**Table of Young's modulus, formation energy and Poisson's ratio for crystals that contain nitrogen**

This table contains Young's modulus, formation energy and Poisson's ratio of 8 crystals that contain nitrogen, computed at the PET-OMAD-S level with UPET.

| crystal | structure | Young's modulus (GPa) | formation energy (eV/atom) | Poisson's ratio |
|---|---|---|---|---|
| MgCu2N2 | P-3m1 | 124 | 0.14 | 0.363 |
| YGa2N3 | Immm | 214 | −0.66 | 0.313 |
| In4P3N | P-43m | 93 | −0.07 | 0.298 |
| ZrNbN2 | P-3m1 | 335 | −1.57 | 0.290 |
| ZrHfN | Pmn2_1 | 247 | −1.42 | 0.257 |
| Y3Sc2Al3N8 | Cm | 270 | −1.55 | 0.255 |
| Ta3Nb5N8 | Imm2 | 445 | −1.32 | 0.254 |
| YSc2AlN4 | P2/m | 313 | −1.69 | 0.228 |

Crystals with a higher formation energy mostly have a higher Poisson's ratio as well. One exception is given by Ta3Nb5N8 and ZrNbN2, with values of formation energy of −1.32 eV/atom and −1.57 eV/atom and values of Poisson's ratio of 0.254 and 0.290. Here the crystal with the higher formation energy, Ta3Nb5N8, has the lower Poisson's ratio.